**Selenium-doped crystals: calculated gap between filled and empty levels and maximum atomic spin moment**

In a series of SIESTA calculations with PBE, the gap between filled and empty levels and maximum atomic spin moment were determined for 7 selenium-doped crystals, and the table summarizes the outcome. All calculations start from crystal structures that had been relaxed beforehand with PBEsol.

```
crystal      crystal structure                                                             defect  gap between filled and empty levels (eV)  max. spin moment of an atom (μB)
LuYO2F2                    R3m                                         Se-doped, cell of 24 atoms                                      0.00                               0.7
CrH12IN4Cl2               C2/m                                         Se-doped, cell of 40 atoms                                      0.19                               2.8
Si2GeN4                     Pm                                         Se-doped, cell of 28 atoms                                      0.37                               0.2
MnHg2S3                  I-4m2                                         Se-doped, cell of 24 atoms                                      0.34                               4.1
CsI                  rock salt                                         Se-doped, cell of 32 atoms                                      0.00                               0.9
LiF                  rock salt                                         Se-doped, cell of 32 atoms                                      0.66                               0.7
PbClF                     Pmmn  Se-doped, −2% biaxial strain in the (100) plane, cell of 24 atoms                                      0.00                               0.4
```

Comparing the gap between filled and empty levels with the maximum atomic spin moment, we find no consistent pattern in these data.